# Calculated minimum direct gap and ionisation energy of films with (11-20) faces

This page collects calculated minimum direct gap and ionisation energy for 9 films with (11-20) faces. The calculations used HSE06@PBE as implemented in GPAW 26.7.0. All calculations start from structures relaxed with PBEsol.

```
crystal	crystal structure	film	minimum direct gap (eV)	ionisation energy (eV)
LaAgF4(11-20)	R-3m	8.3 Å	4.64	6.95
Zn3Te2S(11-20)	P3m1	4.1 Å	3.47	6.17
Mg2Zn2TeSe3(11-20)	–	8 Å, Te at the surface	3.28	6.54
ZnTe(11-20)	wurtzite	6.4 Å	3.08	5.94
Cd2SeS(11-20)	R3m	4.2 Å	2.84	6.42
ZnCdSeS(11-20)	R3m	6.0 Å	2.78	6.42
Ga2AsP(11-20)	P3m1	9.8 Å	2.22	5.60
Mg2AsI(11-20)	P3m1	8.2 Å	2.06	5.32
Y2AlInN4(11-20)	P3m1	5.4 Å	1.97	4.59
```

- The minimum direct gap mostly follows the ionisation energy. A crystal whose ionisation energy is higher usually also has a larger minimum direct gap.
- The tendency does not hold for ZnCdSeS(11-20) and ZnTe(11-20). With an ionisation energy of 6.42 eV against 5.94 eV, ZnCdSeS(11-20) still has a minimum direct gap of 2.78 eV, which is smaller than the 3.08 eV of ZnTe(11-20).
- The 3 crystals that contain selenium have a mean ionisation energy of 6.46 eV, the others one of 5.76 eV.